Crystals that contain hafnium: effective electron mass, effective hole mass and minimum direct gap

In this section we turn to 8 crystals that contain hafnium, whose effective electron mass, effective hole mass and minimum direct gap were calculated with revTPSS using VASP 6.6.1 and are set out in the table below. It should be said that the structures were not relaxed in these calculations but had been relaxed beforehand with r2SCAN. Of the quantities in the table, only the mean atomic mass is not a calculated result, being given by the formula of each crystal.

```
crystal	structure	mean atomic mass (u)	electron mass (mₑ)	hole mass (mₑ)	minimum direct gap (eV)
HfSiO4	I4_1md	45.1	1.3	1.7	3.444
HfSn3O8	C2/m	55.2	0.3	1.5	2.131
HfSi3O8	C2/m	32.6	0.9	1.5	3.580
Sr3HfTiO7	I4mm	50.1	0.7	1.4	2.230
Sr3ZrHfO7	I4mm	53.7	0.5	1.4	3.633
Sr3HfSnO7	I4mm	56.0	0.4	1.3	3.604
Sr2HfPbO6	Fm-3m	65.7	0.3	1.2	2.757
LaHfNO2	Pmma	72.7	0.5	0.6	1.259
```

Comparing the mean atomic mass with the effective electron mass, one finds that a higher mean atomic mass goes with a smaller effective electron mass in most of the table. Compare LaHfNO2 and HfSn3O8. Although the mean atomic mass of LaHfNO2 is higher (72.7 u against 55.2 u), its effective electron mass (0.5 mₑ) is larger than the 0.3 mₑ of HfSn3O8.